## Table of band gaps for crystals that contain zirconium

Calculations with PBEsol, run in PySCF, provide the band gaps of the 14 crystals that contain zirconium below. A separate method, r2SCAN, supplies the relaxed crystal structures used here. The calculations do not produce the mean atomic mass. The formula alone determines it.

```
crystal             band gap (eV)  mean atomic mass (u)
ZrSiC2 (P3m1)                 0.8                 35.83
ZrTi2Zn3N6 (P31m)             1.4                 38.93
ZrO2 (fluorite)               3.3                 41.07
BaCaZr2O6 (Cmmm)              3.0                 45.59
ZrSi3Ge3C (P3m1)              0.0                 50.67
Ba2ZrTiO6 (P4/mmm)            1.8                 50.97
Zr4BN3 (Pm-3m)                0.0                 52.22
CaZr2PbO6 (Cmmm)              2.7                 52.57
Rb2ZrCl6 (Fm-3m)              3.5                 52.76
ZrMoN2 (P3m1)                 0.0                 53.80
ZrMoN2 (P-3m1)                0.0                 53.80
Zr2HfS6 (P-3m1)               0.0                 61.48
Cs2ZrCl6 (Fm-3m)              3.6                 63.30
BaZrN2 (P4/nmm)               0.9                 64.14
```

The mean band gap is 2.7 eV for the 4 crystals that contain oxygen and 1.0 eV for all other entries. Knowing the band gap of a crystal here says little about its mean atomic mass.